### Calculated surface energy, band gap, mean nearest-neighbour distance and electron affinity of films with (110) faces

Listed below are 10 films with (110) faces together with their surface energy, band gap, mean nearest-neighbour distance and electron affinity. Each value comes from a calculation with PBE in GPAW 26.7.0.

| crystal | crystal structure | film | surface energy (J/m²) | band gap (eV) | mean nearest-neighbour distance (Å) | electron affinity (eV) |
|---|---|---|---|---|---|---|
| BN(110) | zinc blende | 16.7 Å | 2.782 | 2.5 | 1.5447 | 4.172 |
| RuOsAs4(110) | P2/m | 5.3 Å | 0.733 | 0.2 | 2.4291 | 4.327 |
| AlAs(110) | zinc blende | 14.2 Å | 0.717 | 0.9 | 2.4676 | 4.442 |
| Li2S(110) | antifluorite | 10.1 Å | 0.505 | 3.5 | 2.4295 | 1.959 |
| AlSb(110) | zinc blende | 4.4 Å | 0.455 | 1.4 | 2.6360 | 3.707 |
| GeSe2(110) | I-42d | 8.6 Å | 0.402 | 1.5 | 2.3181 | 4.621 |
| ZnF2(110) | rutile | 6.8 Å | 0.334 | 3.4 | 1.9910 | 5.118 |
| KCl(110) | rock salt | 20.3 Å | 0.254 | 4.4 | 3.1364 | 1.429 |
| ZnTe(110) | zinc blende | 15.3 Å | 0.250 | 1.5 | 2.6394 | 3.674 |
| Na2ClF(110) | P4/mmm | 10.6 Å | 0.035 | 5.0 | 2.4785 | 1.725 |

The electron affinity and the mean nearest-neighbour distance mostly move in opposite directions. A crystal with a larger electron affinity usually has a smaller mean nearest-neighbour distance. Compare AlAs(110) and BN(110): the electron affinity is larger for AlAs(110) (4.442 eV as opposed to 4.172 eV), yet the mean nearest-neighbour distance of AlAs(110) is larger, at 2.4676 Å against 1.5447 Å. Of the crystals in the table, ZnF2(110) has the largest electron affinity, at 5.118 eV, and KCl(110) has the smallest, at 1.429 eV.